**Calculated mean nearest-neighbour distance, work function and density of states near the Fermi level of films with (111) faces**

For 11 films with (111) faces, the table gives the mean nearest-neighbour distance, work function and density of states near the Fermi level as calculated with PBEsol in VASP.

```json
[
  {"crystal": "LaB6(111)", "crystal structure": "Pm-3m", "film": "11.9 Å", "mean nearest-neighbour distance (Å)": 1.832, "work function (eV)": 4.05, "DOS within 0.2 eV of the Fermi level (states/eV per atom)": 0.1},
  {"crystal": "HfAl3(111)", "crystal structure": "Cu3Au type", "film": "21.1 Å", "mean nearest-neighbour distance (Å)": 2.831, "work function (eV)": 4.43, "DOS within 0.2 eV of the Fermi level (states/eV per atom)": 0.4},
  {"crystal": "Al2Ir3Si4(111)", "crystal structure": "–", "film": "10 Å, Al at the surface", "mean nearest-neighbour distance (Å)": 2.412, "work function (eV)": 4.09, "DOS within 0.2 eV of the Fermi level (states/eV per atom)": 0.4},
  {"crystal": "Sc5Ga6In9(111)", "crystal structure": "–", "film": "13 Å, Ga at the surface", "mean nearest-neighbour distance (Å)": 3.022, "work function (eV)": 4.08, "DOS within 0.2 eV of the Fermi level (states/eV per atom)": 0.5},
  {"crystal": "LiZn(111)", "crystal structure": "Fd-3m", "film": "10.5 Å", "mean nearest-neighbour distance (Å)": 2.557, "work function (eV)": 4.07, "DOS within 0.2 eV of the Fermi level (states/eV per atom)": 0.5},
  {"crystal": "Ni3Sb2As4(111)", "crystal structure": "–", "film": "10 Å, Sb at the surface", "mean nearest-neighbour distance (Å)": 2.503, "work function (eV)": 4.50, "DOS within 0.2 eV of the Fermi level (states/eV per atom)": 0.6},
  {"crystal": "HgPt3(111)", "crystal structure": "Cu3Au type", "film": "11.6 Å", "mean nearest-neighbour distance (Å)": 2.791, "work function (eV)": 5.32, "DOS within 0.2 eV of the Fermi level (states/eV per atom)": 1.0},
  {"crystal": "Zr(111)", "crystal structure": "fcc", "film": "12.9 Å", "mean nearest-neighbour distance (Å)": 3.071, "work function (eV)": 4.33, "DOS within 0.2 eV of the Fermi level (states/eV per atom)": 1.4},
  {"crystal": "Fe(111)", "crystal structure": "fcc", "film": "7.9 Å", "mean nearest-neighbour distance (Å)": 2.400, "work function (eV)": 5.36, "DOS within 0.2 eV of the Fermi level (states/eV per atom)": 1.4},
  {"crystal": "TaCo3(111)", "crystal structure": "Cu3Au type", "film": "6.2 Å", "mean nearest-neighbour distance (Å)": 2.487, "work function (eV)": 5.05, "DOS within 0.2 eV of the Fermi level (states/eV per atom)": 1.8},
  {"crystal": "Pd(111)", "crystal structure": "–", "film": "9 Å, Pd at the surface", "mean nearest-neighbour distance (Å)": 2.733, "work function (eV)": 5.39, "DOS within 0.2 eV of the Fermi level (states/eV per atom)": 2.2}
]
```

A larger work function generally goes with a higher density of states near the Fermi level. An exception: HfAl3(111), with a larger work function than Sc5Ga6In9(111) (4.43 eV against 4.08 eV), has a density of states near the Fermi level of 0.4 states/eV per atom, which is lower than the 0.5 states/eV per atom of Sc5Ga6In9(111). The work function ranges from 4.05 eV for LaB6(111) to 5.39 eV for Pd(111).